In the table that follows, 7 crystals that contain sulfur are listed together with their Poisson's ratio, Debye temperature and density. These values were not measured but calculated, with CHGNet 0.3.0 in the chgnet package.

| crystal | Poisson's ratio | elastic Debye temperature (K) | density (g/cm³) |
|---|---|---|---|
| Rb2S (antifluorite) | 0.35 | 123 | 2.8 |
| HgS (rock salt) | 0.46 | 95 | 8.9 |
| HgS (zinc blende) | 0.39 | 156 | 7.2 |
| PtTeS (F-43m) | 0.35 | 131 | 7.9 |
| Mn2SeSO8 (Amm2) | 0.30 | 320 | 3.6 |
| BaSnSO2 (P4/mmm) | 0.34 | 320 | 5.7 |
| ZrSO (P2_13) | 0.44 | 233 | 4.8 |

Where the Debye temperature was higher, the Poisson's ratio was mostly lower. An exception was found in ZrSO and Rb2S. Although the Debye temperature was higher for ZrSO (233 K) than for Rb2S (123 K), the Poisson's ratio of ZrSO was higher: 0.44 against 0.35. Of all the crystals listed, HgS (rock salt) had the highest Poisson's ratio and Mn2SeSO8 the lowest.